For 10 crystals that contain molybdenum I give here the basal-plane Drude plasma energy, density and product of resistivity and mean free path. The values come from my own calculations with r2SCAN, run in the unnamed plane-wave code.

```
crystal   structure  basal-plane Drude plasma energy (eV)  density (g/cm³)  resistivity × mean free path (×10⁻¹⁶ Ω m²)
TiMoGe         P3m1                                   3.1              7.2                                      18.762
TaNbMoP3       P3m1                                   3.5              8.3                                      18.989
AlMoN2         P3m1                                   3.6              5.6                                      10.815
TaMoC2          R3m                                   4.5              9.4                                      10.030
HfWMoC2         R3m                                   4.9             12.7                                       9.511
VMo2N3          R32                                   5.8              8.2                                       6.915
TiTaMo         I4mm                                   6.0             10.7                                       6.846
Ta2Mo3         R-3m                                   6.5             13.1                                       9.791
TaWMo          P3m1                                   6.8             15.6                                       9.061
NbMo         P4/nmm                                   8.1              9.4                                       7.007
```

A larger product of resistivity and mean free path mostly goes with a lower basal-plane Drude plasma energy in this table. Ta2Mo3 has a larger product of resistivity and mean free path than VMo2N3 (9.791 ×10⁻¹⁶ Ω m² against 6.915 ×10⁻¹⁶ Ω m²), yet its basal-plane Drude plasma energy is higher: 6.5 eV against 5.8 eV. The basal-plane Drude plasma energy ranges from 3.1 eV for TiMoGe to 8.1 eV for NbMo.